**Antimony-doped crystals, calculated change in volume per atom, substitution energy and distance to the site's neighbours**

We calculated the change in volume per atom, substitution energy and distance to the site's neighbours of 9 antimony-doped crystals with PBEsol, using VASP 6.6.1. The results are collected in the table.

```
crystal       crystal structure                      defect  change in volume (%)  substitution energy (eV)  mean distance to neighbours (Å)
SnC                        R-3m  Sb-doped, cell of 28 atoms                  0.30                       1.1                            2.228
Cd3Hg2Te3Se2                R3m  Sb-doped, cell of 30 atoms                 -0.36                       1.4                            2.733
KMgAs                    P6_3mc  Sb-doped, cell of 24 atoms                  0.36                       1.0                            2.762
Zn2Cd3Se2S3                  Cm  Sb-doped, cell of 30 atoms                  2.42                       2.6                            2.621
MgHgTeSe                    R3m  Sb-doped, cell of 32 atoms                 -0.52                       1.0                            2.731
Ba2TiNbO6                P4/mmm  Sb-doped, cell of 40 atoms                  3.80                       6.4                            2.196
LaS2                     P2_1/c  Sb-doped, cell of 24 atoms                  2.83                       3.8                            3.104
CoSnO2                     R-3m  Sb-doped, cell of 28 atoms                  0.33                       0.6                            2.235
Cd3TeSe2                   P2_1  Sb-doped, cell of 24 atoms                  1.41                       2.0                            2.732
```

- The highest substitution energy in the table was found for Sb-doped Ba2TiNbO6, at 6.4 eV. The lowest substitution energy was that of Sb-doped CoSnO2, at 0.6 eV.
- There was a general trend in the table for the substitution energy to be higher when the change in volume per atom was larger.
- Sb-doped KMgAs and Sb-doped Cd3Hg2Te3Se2 went against the tendency. The change in volume per atom was larger for Sb-doped KMgAs (0.36 %) than for Sb-doped Cd3Hg2Te3Se2 (-0.36 %), while the substitution energy of Sb-doped KMgAs (1.0 eV) was lower than that of Sb-doped Cd3Hg2Te3Se2 (1.4 eV).

The defects were neutral, and their energies are for atoms exchanged with the pure elements.